The table below contains 6 crystals that contain gallium, together with their formation energy, band gap and effective hole mass as calculated in VASP with PBE. The mean atomic mass is not a result of the calculations, but follows directly from the formula.

| crystal | structure | mean atomic mass (u) | formation energy (eV/atom) | band gap (eV) | hole mass (mₑ) |
|---|---|---|---|---|---|
| AlGaB2N4 | Pm | 21.79 | -0.673 | 3.83 | 0.8 |
| Al4GaIn2P7 | Imm2 | 44.58 | -0.473 | 1.38 | 0.4 |
| AlGa3In2P6 | Pm | 54.30 | -0.372 | 1.05 | 0.2 |
| Ga4Te2SeS | Pm | 80.64 | -0.384 | 0.80 | 0.8 |
| AlGa2In3AsP5 | P1 | 61.72 | -0.329 | 0.71 | 0.2 |
| Ga3Fe | P4_2/mnm | 66.25 | -0.238 | 0.44 | 1.7 |

In most cases, the crystals with a higher formation energy are those with a smaller band gap. The tendency does not hold for every pair. For AlGa3In2P6, the formation energy is higher than for Ga4Te2SeS (-0.372 eV/atom and -0.384 eV/atom), but the band gap is larger (1.05 eV and 0.80 eV). The band gap is largest for AlGaB2N4, at 3.83 eV, and smallest for Ga3Fe, at 0.44 eV. As a rule, the band gaps obtained with PBE fall below the measured values.